# Calculated density of states near the Fermi level and work function of films that contain palladium

This section treats 7 films that contain palladium. The table gives their density of states near the Fermi level and work function, each computed with LDA in VASP 6.6.1. We take the crystal structures from relaxations carried out beforehand with PBEsol.

| crystal | crystal structure | film | DOS within 0.2 eV of the Fermi level (states/eV per atom) | work function (eV) |
|---|---|---|---|---|
| Co2PdRuSi4(001) | – | 9 Å, Pd at the surface | 0.637 | 4.847 |
| FePdSi4(11-20) | R-3m | 5.6 Å | 0.435 | 5.047 |
| PdSe2(001) | Pa-3 | 12.5 Å | 0.471 | 5.124 |
| FePd(10-10) | NiAs type | 9.3 Å | 0.873 | 5.152 |
| Cu2Pd7(311) | – | 10 Å, Cu at the surface | 1.660 | 5.158 |
| Fe2PdPt(110) | Pmmm | 6.5 Å | 0.947 | 5.334 |
| CuPd3(100) | I4/mmm | 7.6 Å | 1.383 | 5.392 |

For the density of states near the Fermi level, Cu2Pd7(311) marks the upper end of the table at 1.660 states/eV per atom, and FePdSi4(11-20) marks the lower end at 0.435 states/eV per atom. As a rule, though not without exception, the crystals with the larger work function also show the higher density of states near the Fermi level.

Compare FePdSi4(11-20) with Co2PdRuSi4(001). The work function of FePdSi4(11-20) is larger (5.047 eV against 4.847 eV), while its density of states near the Fermi level is lower (0.435 states/eV per atom against 0.637 states/eV per atom). A near match in work function between FePd(10-10) (5.152 eV) and Cu2Pd7(311) (5.158 eV) does not carry over to the density of states near the Fermi level, which is 0.873 states/eV per atom for the one and 1.660 states/eV per atom for the other.